Current results on minimum direct gaps for crystals that contain yttrium

The table below lists the minimum direct gaps I have calculated so far for 10 crystals that contain yttrium, using PBEsol in Quantum ESPRESSO 7.5. Before these calculations, the structures had been relaxed with PBE. The column of mean atomic mass is derived from the formula of each crystal rather than calculated.

| crystal | structure | minimum direct gap (eV) | mean atomic mass (u) |
|---|---|---|---|
| YIn2N3 | Immm | 0.4 | 60.1 |
| Y3AlN4 | R-3m | 1.1 | 43.7 |
| Y2Te2S | P-6m2 | 1.5 | 93.0 |
| YGaN2 | P-4m2 | 1.6 | 46.7 |
| YGaN2 | R-3m | 1.6 | 46.7 |
| YAl2BiO6 | R32 | 2.6 | 44.8 |
| LiYZr2O6 | Amm2 | 3.9 | 37.4 |
| LaY3B4O12 | R32 | 4.1 | 32.0 |
| YSc2AlO6 | R3 | 4.4 | 30.2 |
| YScF6 | P-3m1 | 5.8 | 31.0 |

Broadly, a crystal with a higher mean atomic mass has a smaller minimum direct gap in these results. The trend does not hold for YGaN2 (P-4m2) and Y3AlN4. Although the mean atomic mass of YGaN2 (P-4m2) is higher (46.7 u compared with 43.7 u), its minimum direct gap of 1.6 eV is larger than the 1.1 eV of Y3AlN4. Among the crystals that contain nitrogen, 4 in all, the minimum direct gap averages 1.2 eV, against 3.7 eV for the others.